**Change in volume per atom, distance to the site's neighbours, density of states near the Fermi level and substitution energy of point defects in crystals that contain nitrogen**

All change in volume per atom, distance to the site's neighbours, density of states near the Fermi level and substitution energy values in the following table come from PBEsol calculations in VASP 6.6.1. The table covers 10 point defects in crystals that contain nitrogen.

| crystal | crystal structure | defect | change in volume (%) | mean distance to neighbours (Å) | DOS within 0.4 eV of the Fermi level (states/eV per atom) | substitution energy (eV) |
|---|---|---|---|---|---|---|
| B3PN2 | P3m1 | Ge-doped, cell of 24 atoms | 0.6 | 1.9513 | 0.1 | 2.02 |
| Ti2CN | P4/mmm | B-doped, cell of 32 atoms | 0.7 | 2.1560 | 0.3 | 0.87 |
| WMoN2 | Pmm2 | Cr-doped, cell of 32 atoms | -0.8 | 2.1721 | 0.5 | -0.49 |
| HfTa2NbN4 | P-6m2 | Ti-doped, cell of 32 atoms | -1.0 | 2.1995 | 0.3 | -0.09 |
| NbN | WC type | Ti-doped, cell of 36 atoms | -0.6 | 2.2016 | 0.2 | -0.56 |
| HfTi2N3 | I4/mmm | B-doped, cell of 30 atoms | 1.3 | 2.2027 | 0.4 | 3.35 |
| ScTaN2 | P6_3/mmc | O-doped, cell of 32 atoms | 0.1 | 2.2330 | 0.2 | -0.80 |
| Ti8CN3 | P-4m2 | S-doped, cell of 24 atoms | 4.4 | 2.2380 | 0.5 | 2.39 |
| Hf8N5 | P-4m2 | P-doped, cell of 26 atoms | 3.8 | 2.3867 | 0.5 | 3.30 |
| Zr2InN | P6_3/mmc | Zn-doped, cell of 32 atoms | -0.7 | 3.1584 | 0.4 | 0.56 |

A higher substitution energy tends to come with a larger change in volume per atom here, although the pattern is not strict. Compare Ti-doped HfTa2NbN4 with O-doped ScTaN2: with substitution energy values of -0.09 eV and -0.80 eV, the substitution energy of Ti-doped HfTa2NbN4 is higher. Its change in volume per atom, however, is smaller, at -1.0 % against 0.1 %. A similar substitution energy does not guarantee a similar change in volume per atom. For B-doped HfTi2N3 I get 3.35 eV and 1.3 %, for P-doped Hf8N5 3.30 eV and 3.8 %.

Each defect is neutral, and its energy counts atoms as exchanged with the pure elements.